Results for crystals of the CsCl type: maximum zone-centre phonon frequency without LO shift, density of states near the Fermi level and lattice parameter a

The following table gives the maximum zone-centre phonon frequency without LO shift, density of states near the Fermi level and lattice parameter a of 7 crystals of the CsCl type, as calculated in Quantum ESPRESSO with PW91. The mean atomic mass is taken from the formula of each crystal and was not calculated.

| crystal | max. phonon at Γ, no LO shift (cm⁻¹) | mean atomic mass (u) | DOS within 0.2 eV of the Fermi level (states/eV per atom) | a (Å) |
|---|---|---|---|---|
| LiAg | 328 | 57 | 0.288 | 3.172 |
| ScRu | 216 | 73 | 0.913 | 3.208 |
| MgAg | 281 | 66 | 0.287 | 3.329 |
| CdAg | 141 | 110 | 0.256 | 3.380 |
| ScAg | 166 | 76 | 0.847 | 3.431 |
| CaCd | 164 | 76 | 0.672 | 3.834 |
| SrTl | 86 | 146 | 0.589 | 4.096 |

In most cases, a larger lattice parameter a goes together with a lower maximum zone-centre phonon frequency without LO shift. Compare MgAg and ScRu: the lattice parameter a is larger for MgAg (3.329 Å as opposed to 3.208 Å), yet the maximum zone-centre phonon frequency without LO shift of MgAg is higher, at 281 cm⁻¹ against 216 cm⁻¹. The lattice parameter a ranges from 3.172 Å for LiAg to 4.096 Å for SrTl.